# Crystals that contain zinc: densities of states near the Fermi level

The table lists densities of states near the Fermi level for 7 crystals that contain zinc, calculated with WC in FLEUR. The crystal structures had been relaxed with LDA before these calculations. The mean atomic mass requires no calculation, only the formula.

```
crystal	structure	mean atomic mass (u)	DOS within 0.2 eV of the Fermi level (states/eV per atom)
TmZn	CsCl type	117.2	3.6
Zn3Pd2	P4/mmm	81.8	0.2
ZnSe	NiAs type	72.2	0.1
ZnSe	rock salt	72.2	0.3
ZnCu3	R-3m	64.0	0.3
ScZnGe	P-62m	61.0	0.8
Mn6ZnAgN2	P4/mmm	53.1	0.8
```

No clear link between mean atomic mass and density of states near the Fermi level appears in these data. At 3.6 states/eV per atom, the density of states near the Fermi level of TmZn is the highest density of states near the Fermi level in the table. At 0.1 states/eV per atom, that of ZnSe (NiAs type) is the lowest density of states near the Fermi level.